# Calculated change in volume per atom and distance to the site's neighbours for point defects in crystals that contain bismuth

For 19 point defects in crystals that contain bismuth, we calculated the change in volume per atom and distance to the site's neighbours with PBE+D3(BJ), using VASP, and collect the results here.

| crystal | crystal structure | defect | change in volume (%) | mean distance to neighbours (Å) |
|---|---|---|---|---|
| Bi3Sb3Te5Se4 | Cm | I-doped, cell of 30 atoms | 2.2 | 3.3086 |
| BiSb5Te6 | P3m1 | I-doped, cell of 36 atoms | 1.1 | 3.2214 |
| Bi2Te3 | R-3m | 25% Pb | -1.1 | 3.1904 |
| In2BiSbTe6 | Cm | Pb-doped, cell of 30 atoms | 0.3 | 3.1493 |
| BiTe | P-3m1 | Br-doped, cell of 36 atoms | 0.3 | 3.1299 |
| Bi3Te2Se | P3m1 | Br-doped, cell of 36 atoms | 1.6 | 3.0978 |
| Bi3SbTe4Se2 | R3m | Sn-doped, cell of 30 atoms | -0.7 | 3.0872 |
| Bi5SbSe6 | P3m1 | Pb-doped, cell of 36 atoms | -0.2 | 3.0514 |
| Bi4Te3 | R-3m | 8.33% P | -2.5 | 3.0159 |
| BiSb2Te3 | P3m1 | Cl-doped, cell of 36 atoms | -0.1 | 2.9746 |
| BiSb3Te3Se3 | Cm | As-doped, cell of 30 atoms | -1.1 | 2.9524 |
| BiSb3Te3S3 | R3m | Pb-doped, cell of 30 atoms | 0.4 | 2.9453 |
| BiSe | P-3m1 | 5.56% Sb | -0.2 | 2.9207 |
| Bi2TeSe | P3m1 | S-doped, cell of 36 atoms | -0.5 | 2.8107 |
| BiSbTe2Se | P2_1/m | 12.5% As | -3.1 | 2.8067 |
| BiSb3Te6 | R3m | As-doped, cell of 30 atoms | -2.0 | 2.7747 |
| VBiS4 | P-6m2 | Pb-doped, cell of 24 atoms | -4.2 | 2.6920 |
| BiSbTe3 | R-3m | 5.56% P | -2.0 | 2.6606 |
| BiSbS3 | Cm | Cd-doped, cell of 30 atoms | -2.5 | 2.5538 |

In this set, the distance to the site's neighbours is largest for I-doped Bi3Sb3Te5Se4 (3.3086 Å) and smallest for Cd-doped BiSbS3 (2.5538 Å). Broadly, a larger change in volume per atom goes with a larger distance to the site's neighbours in this set.

Pb-doped BiSb3Te3S3 runs against this trend: its change in volume per atom is larger than that of Bi2Te3 with 25% Pb (0.4 % against -1.1 %), yet its distance to the site's neighbours, at 2.9453 Å, is smaller than the 3.1904 Å of Bi2Te3 with 25% Pb. Taken as a group, the 3 crystals that contain sulfur have a mean distance to the site's neighbours of 2.7304 Å, while the others have one of 3.0095 Å.